**A table of mean nearest-neighbour distance and surface energy for films with (010) faces**

The table lists the mean nearest-neighbour distance and surface energy of 8 films with (010) faces. All values were calculated with MACE-MPA-0 in MACE.

```
crystal        crystal structure    film  mean nearest-neighbour distance (Å)  surface energy (J/m²)
In2Pd(010)                I4/mmm   7.3 Å                                 2.88                    0.5
NiGe(010)                   Pnma   7.0 Å                                 2.35                    1.3
Li2TiO3(010)                C2/c   8.6 Å                                 1.92                    1.8
ZnGeN2(010)               Pna2_1  12.8 Å                                 1.89                    1.6
W3Si4Ge2(010)               C2/m   6.9 Å                                 2.58                    1.7
Zr6CN5(010)                 Cmmm  20.6 Å                                 2.27                    1.4
TlAgTe(010)                 Pnma   7.4 Å                                 2.96                    0.2
Zr3TiN2(010)                Amm2   7.7 Å                                 2.16                    2.0
```

The range of surface energy runs from 0.2 J/m² for TlAgTe(010) up to 2.0 J/m² for Zr3TiN2(010). Ordering the crystals by rising mean nearest-neighbour distance puts them roughly in order of falling surface energy. W3Si4Ge2(010) and Zr6CN5(010) go against this. W3Si4Ge2(010) has the larger mean nearest-neighbour distance (2.58 Å against 2.27 Å), yet its surface energy is higher (1.7 J/m² against 1.4 J/m²).